### Computed band gaps of selected crystals of space group Cmmm

For 6 crystals of space group Cmmm, the band gaps were calculated with FLEUR at the PW91 level. The results are given in the table. Prior to these calculations, the structures were relaxed with PBE. The mean atomic mass was determined from the formula of each crystal, not from the calculations.

| crystal | mean atomic mass (u) | band gap (eV) |
|---|---|---|
| Ba2I2O | 108.89 | 2.698 |
| Sr2I2O | 89.01 | 2.551 |
| HfSnO4 | 60.20 | 2.178 |
| Ca2I2O | 69.99 | 1.879 |
| Sc2AlGa | 46.65 | 0.000 |
| HfWO4 | 71.05 | 0.000 |

Crystals with a larger band gap tend to have a higher mean atomic mass as well. HfSnO4 goes against this: its band gap is larger than that of HfWO4 (2.178 eV against 0.000 eV), yet its mean atomic mass is lower (60.20 u against 71.05 u). A continuous increase of the band gap is found in the series Ca2I2O 1.879 eV, Sr2I2O 2.551 eV, Ba2I2O 2.698 eV, where one element is successively replaced by the one below it in the same group.